The table below lists the maximum shift of a host atom and defect formation energy of 14 point defects in crystals that contain hydrogen, all of which were calculated with PET-OMat-S in UPET.

| crystal | crystal structure | defect | max. shift of a host atom (Å) | defect formation energy (eV) |
|---|---|---|---|---|
| ZnSiH6 | Imma | Si vacancy, cell of 31 atoms | 1.35 | -0.4 |
| AlH3 | Pnnm | H vacancy (site 2 of 4), cell of 47 atoms | 0.31 | 0.7 |
| CaCdH4O4 | – | H vacancy (site 2 of 2), sheet, cell of 19 atoms | 0.18 | 3.2 |
| ZrHfH4 | C2/m | Hf-on-Zr antisite, cell of 24 atoms | 0.02 | 0.3 |
| Sr2H3I | P-3m1 | Cu interstitial, cell of 25 atoms | 0.81 | 2.0 |
| AcH2 | fluorite | Ac vacancy, cell of 47 atoms | 0.34 | 0.9 |
| Zr4H7O | P-43m | Zr interstitial, cell of 25 atoms | 0.99 | 6.1 |
| LiMgH3 | R3c | Mg-on-Li antisite, cell of 70 atoms | 0.13 | 0.8 |
| Ti2WMoH2 | Cm | B interstitial, cell of 25 atoms | 1.18 | 0.6 |
| LuH2 | fluorite | C interstitial, cell of 25 atoms | 0.16 | 1.5 |
| AlSnHN2 | P-6m2 | Sn-on-Al antisite, cell of 30 atoms | 0.15 | 2.6 |
| CaH2CClO3 | C2/m | C vacancy, cell of 31 atoms | 1.26 | 3.1 |
| KCuH3 | I4/mcm | C interstitial, cell of 31 atoms | 1.54 | 1.3 |
| LaH2 | fluorite | H vacancy, cell of 47 atoms | 0.03 | 1.3 |

The two ends of the range of maximum shift of a host atom are the C interstitial in KCuH3, with the largest maximum shift of a host atom of 1.54 Å, and the Hf-on-Zr antisite in ZrHfH4, with the smallest maximum shift of a host atom of 0.02 Å. Knowing the maximum shift of a host atom of a crystal in this table does not give a clear indication of its defect formation energy. The defect energies refer to neutral defects, where atoms are exchanged with the pure elements.